**How crystals that contain nickel compare in net spin moment per atom, degree of spin polarisation near the Fermi level and density of states near the Fermi level**

For 9 crystals that contain nickel, we calculated the net spin moment per atom, degree of spin polarisation near the Fermi level and density of states near the Fermi level. The calculations used r2SCAN and were carried out in VASP. The crystal structures were relaxed beforehand with PBE.

| crystal | structure | net moment per atom (μB) | degree of spin polarisation (%) | DOS within 0.2 eV of the Fermi level (states/eV per atom) |
|---|---|---|---|---|
| Hf2CoNi3Si4 | P-4m2 | 0.106 | 1 | 0.47 |
| MnNiP | P-62m | 1.064 | 25 | 0.59 |
| Mn2Fe3CoNi4 | P4mm | 1.956 | 46 | 0.61 |
| LuNi5 | P6/mmm | 0.318 | 56 | 0.78 |
| Fe2Co2Ni | C2/m | 1.993 | 60 | 0.65 |
| InCoNi | P6_3/mmc | 0.582 | 61 | 1.07 |
| Fe4Co3Ni | Cmmm | 2.290 | 66 | 0.76 |
| MnNi6Pt | P4/mmm | 1.075 | 69 | 1.02 |
| CoNiPd2 | Pmm2 | 0.861 | 71 | 0.83 |

Look down the table, and a pattern appears. A higher density of states near the Fermi level generally goes with a higher degree of spin polarisation near the Fermi level. The tendency does not hold for InCoNi and CoNiPd2. Of the two, InCoNi has the higher density of states near the Fermi level, at 1.07 states/eV per atom compared with 0.83 states/eV per atom. But its degree of spin polarisation near the Fermi level of 61 % is lower than the 71 % of CoNiPd2. The density of states near the Fermi level is highest for InCoNi (1.07 states/eV per atom) and lowest for Hf2CoNi3Si4 (0.47 states/eV per atom).